# Formation energies of crystals that contain molybdenum

The table lists formation energies for 15 crystals that contain molybdenum, calculated with r2SCAN+D3(BJ) in VASP 6.6.1. The mean atomic mass is fixed by the chemical formula rather than computed.

| crystal | formation energy (eV/atom) | mean atomic mass (u) |
|---|---|---|
| VMo3S8 (Imm2) | -1.05 | 49.61 |
| WMo3S12 (P4) | -0.50 | 53.53 |
| Nb2WMoS8 (Pmm2) | -1.14 | 60.17 |
| NbMo3Se2S6 (Pm) | -1.02 | 60.92 |
| NbMo3Se3S5 (P3m1) | -0.97 | 64.83 |
| WMoS4 (Cm) | -1.02 | 68.01 |
| NbMoSe2S2 (Pm) | -1.00 | 68.49 |
| NbMoSe2S2 (Cm) | -1.01 | 68.49 |
| MoSeS (R3m) | -0.90 | 68.99 |
| NbMoSe4 (P-3m1) | -0.85 | 84.12 |
| Mo5Te2Se8 (Cm) | -0.65 | 91.11 |
| Mo2TeSe3 (P-3m1) | -0.62 | 92.74 |
| MoTeSe (Pmn2_1) | -0.46 | 100.84 |
| MoTeSe (P6_3mc) | -0.51 | 100.84 |
| WMo3Te7Se (Pm) | -0.28 | 120.32 |

In most pairs, the crystal with the higher mean atomic mass also has the higher formation energy. The tendency does not hold for NbMoSe2S2 (Pm) and WMo3S12. The mean atomic mass of NbMoSe2S2 (Pm) is higher, at 68.49 u against 53.53 u, but its formation energy is lower: -1.00 eV/atom against -0.50 eV/atom.

For the 5 crystals that contain tellurium, the mean formation energy is -0.50 eV/atom. For all other crystals it is -0.95 eV/atom. For the formation energy, the two ends of the table are Nb2WMoS8 at -1.14 eV/atom and WMo3Te7Se at -0.28 eV/atom.